Calculated values of effective hole mass and minimum direct gap follow for 9 crystals of four elements. Method: PBE+D3. Program: GPAW. The input structures had already been relaxed using PBE+D3(BJ). Mean atomic mass is included for reference. It is derived from the formula alone.

| crystal | structure | hole mass (mₑ) | minimum direct gap (eV) | mean atomic mass (u) |
|---|---|---|---|---|
| CuAuO4F2 | C2 | 2.25 | 0.837 | 45 |
| Ga3InSe3S | P3m1 | 0.24 | 0.692 | 74 |
| Ga4In4Se5S3 | P3m1 | 0.25 | 0.604 | 77 |
| GaIn2Se2S | Cm | 0.16 | 0.409 | 82 |
| GaIn3Se3S | P3m1 | 0.15 | 0.394 | 85 |
| Ga3InTeSe3 | P3m1 | 0.13 | 0.381 | 86 |
| GaInTeSe | R3m | 0.13 | 0.373 | 98 |
| BiSbTeSe2 | R3m | 0.12 | 0.339 | 123 |
| LuTlPI | R3m | 0.46 | 2.314 | 134 |

The effective hole mass of CuAuO4F2 is the largest in the set (2.25 mₑ). The effective hole mass of BiSbTeSe2 is the smallest (0.12 mₑ). Sorting by minimum direct gap roughly sorts by effective hole mass too. A larger minimum direct gap mostly means a larger effective hole mass. Compare Ga3InSe3S and Ga4In4Se5S3. Minimum direct gap: 0.692 eV and 0.604 eV. Effective hole mass: 0.24 mₑ and 0.25 mₑ. So Ga3InSe3S has the larger minimum direct gap but the smaller effective hole mass. Grouped by whether they contain indium: mean effective hole mass is 0.18 mₑ for the 6 that do and 0.94 mₑ for those that do not.